Recorded below are the formation energy, volume per atom and density of states near the Fermi level of 7 crystals that contain titanium. Every value was calculated with PBE using SIESTA.

| crystal | formation energy (eV/atom) | volume per atom (Å³) | DOS within 0.2 eV of the Fermi level (states/eV per atom) |
|---|---|---|---|
| Ti2V3Mo3 (Pmm2) | -0.0558 | 15.18 | 1.23 |
| Ti2AgPt (P4/mmm) | -0.4081 | 16.37 | 1.31 |
| TiSiGe (F222) | -0.4522 | 15.28 | 0.38 |
| ZrTi2MoSi4 (C2/m) | -0.5307 | 16.04 | 0.57 |
| Ti3Mo3Si4 (Amm2) | -0.5827 | 14.80 | 0.78 |
| TiNiGe (P4/nmm) | -0.6051 | 14.33 | 0.49 |
| Ba2TiNbO6 (Fm-3m) | -3.1205 | 13.59 | 0.22 |

- The volume per atom ranges from 13.59 Å³ for Ba2TiNbO6 to 16.37 Å³ for Ti2AgPt.
- The formation energy and the volume per atom broadly go together: crystals whose formation energy is higher mostly have a larger volume per atom.
- A departure from this is found for Ti2V3Mo3 and ZrTi2MoSi4. Although the formation energy of Ti2V3Mo3 is higher (-0.0558 eV/atom versus -0.5307 eV/atom), its volume per atom is smaller (15.18 Å³ versus 16.04 Å³).